**Lattice parameter a and formation energy of crystals of space group I-42d**

The lattice parameter a and formation energy of 10 crystals of space group I-42d, calculated at the PBEsol+D3 level with SIESTA, are listed in the table. The mean atomic mass column is determined by the formula of each crystal, not by the calculations.

| crystal | a (Å) | formation energy (eV/atom) | mean atomic mass (u) |
|---|---|---|---|
| MgCdTe2 | 6.432 | −0.5381 | 98 |
| MgCdSe2 | 5.981 | −0.8993 | 74 |
| CdGeP2 | 5.693 | −0.0946 | 62 |
| GaCuSe2 | 5.549 | −0.4060 | 73 |
| AlAuS2 | 5.538 | −0.6806 | 72 |
| SiS2 | 5.204 | −0.8727 | 31 |
| AlAgO2 | 5.034 | −1.9486 | 42 |
| CuSbN2 | 4.700 | 0.3918 | 53 |
| CuAsN2 | 4.579 | 0.2809 | 42 |
| CuPN2 | 4.425 | −0.4524 | 31 |

Crystals with a higher mean atomic mass tend to show a larger lattice parameter a as well. One counterexample is found in CuSbN2, whose mean atomic mass is higher than that of SiS2 (53 u against 31 u) while its lattice parameter a is smaller (4.700 Å against 5.204 Å). The lattice parameters a range from 4.425 Å for CuPN2 to 6.432 Å for MgCdTe2. In the series CuPN2 4.425 Å, CuAsN2 4.579 Å, CuSbN2 4.700 Å, where a single element is replaced by the next member down its group, the lattice parameter a increases at every step.